# Crystals of space group P6_3mc compared by shear modulus, elastic constant C44 and Debye temperature

Using the unnamed code with PBEsol, shear modulus, elastic constant C44 and Debye temperature were calculated for 9 crystals of space group P6_3mc. The table gives the results.

| crystal | shear modulus (GPa) | C44 (GPa) | elastic Debye temperature (K) |
|---|---|---|---|
| Zr2Mo2SiC3 | 144.21 | 193 | 634.53 |
| Ga2InN3 | 80.47 | 66 | 502.48 |
| LiLaGe | 38.47 | 45 | 312.56 |
| Zn2CdO3 | 28.61 | 21 | 307.94 |
| ScGaAu | 47.78 | 48 | 283.07 |
| ScAuC | 52.86 | 77 | 319.10 |
| WMo3N4 | 228.47 | 301 | 698.68 |
| AlGaInAs3 | 33.60 | 27 | 298.09 |
| TaAlMoC | 131.47 | 158 | 510.37 |

Between Zn2CdO3 (28.61 GPa) and WMo3N4 (228.47 GPa) lies the whole spread of shear modulus in this table. Crystals with a higher elastic constant C44 mostly have a higher shear modulus as well, though not in every case.

Compare ScAuC with Ga2InN3. The elastic constant C44 of ScAuC is 77 GPa, that of Ga2InN3 66 GPa, and yet the shear modulus of ScAuC (52.86 GPa) is lower than that of Ga2InN3 (80.47 GPa). Averaged over the 3 crystals that contain molybdenum, the shear modulus is 168.05 GPa, against 46.97 GPa for the rest.